## Computed band gap and effective electron mass of crystals of space group Pmm2

Here you will find calculated values of the band gap and effective electron mass for 9 crystals of space group Pmm2. The calculations were done with SCAN in VASP 6.6.1. Before these calculations, all structures were relaxed with a different method, PBEsol. The mean atomic mass in the table is not a result of the calculations. It follows directly from the chemical formula.

```json
[
  {"crystal": "KNaAgI3", "band gap (eV)": 2.81, "electron mass (mₑ)": 0.3, "mean atomic mass (u)": 92},
  {"crystal": "Sr2ZrHfO6", "band gap (eV)": 4.08, "electron mass (mₑ)": 0.6, "mean atomic mass (u)": 54},
  {"crystal": "Sr2HfPbO6", "band gap (eV)": 1.24, "electron mass (mₑ)": 0.3, "mean atomic mass (u)": 66},
  {"crystal": "KCuAgI3", "band gap (eV)": 1.99, "electron mass (mₑ)": 0.2, "mean atomic mass (u)": 99},
  {"crystal": "Sr2ZrPbO6", "band gap (eV)": 1.30, "electron mass (mₑ)": 0.3, "mean atomic mass (u)": 57},
  {"crystal": "AlGaSbP", "band gap (eV)": 0.46, "electron mass (mₑ)": 0.2, "mean atomic mass (u)": 62},
  {"crystal": "Ti2SnPb3O9", "band gap (eV)": 2.48, "electron mass (mₑ)": 0.6, "mean atomic mass (u)": 65},
  {"crystal": "Al5InSb2As4", "band gap (eV)": 0.82, "electron mass (mₑ)": 0.2, "mean atomic mass (u)": 66},
  {"crystal": "Al5InAs4P2", "band gap (eV)": 1.51, "electron mass (mₑ)": 0.3, "mean atomic mass (u)": 51}
]
```

Looking at the effective electron mass and the band gap side by side, the two tend to rise together. Sr2HfPbO6 and KCuAgI3 go against this tendency. The effective electron mass of Sr2HfPbO6 (0.3 mₑ) is larger than that of KCuAgI3 (0.2 mₑ), yet its band gap (1.24 eV) is smaller than the band gap of KCuAgI3 (1.99 eV). Among the crystals, 3 contain aluminium. Their mean band gap is 0.93 eV, compared with 2.32 eV for the others.